**Bulk modulus, lattice parameter a, Young's modulus and minimum optical phonon frequency of crystals of space group Cmmm that contain fluorine**

For this exercise we take 7 crystals of space group Cmmm that contain fluorine and tabulate their bulk modulus, lattice parameter a, Young's modulus and minimum optical phonon frequency, values that were calculated with PBEsol using the unnamed code.

```
crystal,bulk modulus (GPa),a (Å),Young's modulus (GPa),min. optical phonon at Γ (cm⁻¹)
MnCoF4,101.9,6.71,81,57.4
Sc2InF9,95.2,5.74,105,64.8
LuSc2F9,91.6,5.79,103,16.4
YSc2F9,88.6,5.83,97,-62.1
Sc2BiF9,84.0,5.90,85,-152.1
InBiF4,29.9,8.21,20,-63.6
KBiF4,29.7,7.95,25,-48.4
```

The bulk modulus and the minimum optical phonon frequency tend to rise together: where the bulk modulus is higher, the minimum optical phonon frequency is usually higher too. A case that runs against it is Sc2BiF9, whose bulk modulus of 84.0 GPa exceeds the 29.7 GPa of KBiF4, while its minimum optical phonon frequency of -152.1 cm⁻¹ is lower than the value for KBiF4, -48.4 cm⁻¹. The minimum optical phonon frequency ranges from -152.1 cm⁻¹ for Sc2BiF9 up to 64.8 cm⁻¹ for Sc2InF9. The table reports phonon frequencies, and the negative ones deserve a word of explanation. By convention they mark imaginary frequencies, which show that the structure would not remain stable in this form.